We calculated the density, mean nearest-neighbour distance and formation energy of 7 crystals that contain nickel with PBE in the unnamed code. The table collects the results. Mean atomic masses are obtained from the formulas alone and are not results of the calculations.

```
crystal              density (g/cm³)  mean nearest-neighbour distance (Å)  formation energy (eV/atom)  mean atomic mass (u)
NiRu11 (Pmm2)                   11.9                                2.634                      0.0297                 97.54
Ni3Pd2Pt2IrSi4 (Pm)             11.2                                2.349                     -0.5811                 90.30
Nb3Ni8 (C2/m)                    8.9                                2.570                     -0.2898                 68.02
VNiCu (Imm2)                     8.1                                2.522                     -0.0871                 57.73
NiIrRu2Si8 (R3m)                 6.3                                2.412                     -0.3507                 56.48
V6FeNi (Pm-3)                    6.9                                2.381                     -0.1819                 52.52
AlCo2Ni2Si7 (Fmm2)               4.8                                2.322                     -0.4643                 38.24
```

Crystals with a higher formation energy tend to have a larger mean nearest-neighbour distance. Against this tendency, VNiCu has a higher formation energy than Nb3Ni8 (-0.0871 eV/atom and -0.2898 eV/atom) and still a smaller mean nearest-neighbour distance (2.522 Å and 2.570 Å).